Mean nearest-neighbour distances calculated for crystals of space group I4/mmm

The mean nearest-neighbour distances shown here were obtained from rSCAN calculations in VASP 6.6.1 for 13 crystals of space group I4/mmm. The mean atomic mass in the table was not a result of the calculations but followed directly from the formula of each crystal.

| crystal | mean nearest-neighbour distance (Å) | mean atomic mass (u) |
|---|---|---|
| SnPb2Se3 | 3.0288 | 128 |
| LaPd2As2 | 2.6871 | 100 |
| BaPd2As2 | 2.7515 | 100 |
| BaRu2As2 | 2.6324 | 98 |
| SrPd2As2 | 2.7115 | 90 |
| LuPd2Si2 | 2.5090 | 89 |
| BaZn2As2 | 2.7395 | 84 |
| CaPd2As2 | 2.6473 | 81 |
| SrPd2Si2 | 2.6442 | 71 |
| InO | 2.1954 | 65 |
| GdNi2B2C | 1.8575 | 51 |
| VAl3 | 2.6445 | 33 |
| CaC2 | 1.6901 | 21 |

Of all the crystals in the table, SnPb2Se3 had the largest mean nearest-neighbour distance (3.0288 Å), and CaC2 had the smallest mean nearest-neighbour distance (1.6901 Å). Crystals with a larger mean nearest-neighbour distance tended to have a higher mean atomic mass as well. An exception to this was BaZn2As2: its mean nearest-neighbour distance (2.7395 Å) was larger than that of BaRu2As2 (2.6324 Å), but its mean atomic mass (84 u) was lower than that of BaRu2As2 (98 u). The mean nearest-neighbour distance increased steadily along the series CaPd2As2 2.6473 Å, SrPd2As2 2.7115 Å, BaPd2As2 2.7515 Å, in which one element moved down its group.